Band gaps of crystals that contain tin

For 8 crystals that contain tin, we calculated the band gaps with revPBE+D3(BJ), using GPAW 26.7.0. The results are collected in the table below. The geometries were taken from a preceding relaxation with PBE+D3(BJ). Only the mean atomic mass is not a computed quantity here, as it is determined by the formula.

```
crystal   structure  band gap (eV)  mean atomic mass (u)
Sn2TeS3      P2_1/m            0.0                 76.87
GeSnSe3S         Cm            0.2                 76.72
SnPbO2       P4/nmm            0.5                 89.48
Sn2SeS3        P3m1            0.7                 68.76
SnSeS          C2/m            0.8                 76.58
Sn2SeS3      P2_1/m            0.9                 68.76
SnS2      CdI2 type            1.3                 60.94
Mg2SnBr6       C2/m            2.8                 71.86
```

The largest band gap in the table belongs to Mg2SnBr6 (2.8 eV), and the smallest to Sn2TeS3 (0.0 eV). As a rule, though not without exceptions, the crystals with the larger band gaps show the lower mean atomic masses. An example that departs from the trend is Mg2SnBr6. Its band gap of 2.8 eV lies above the 0.7 eV of Sn2SeS3 (P3m1), yet its mean atomic mass is higher: 71.86 u against 68.76 u.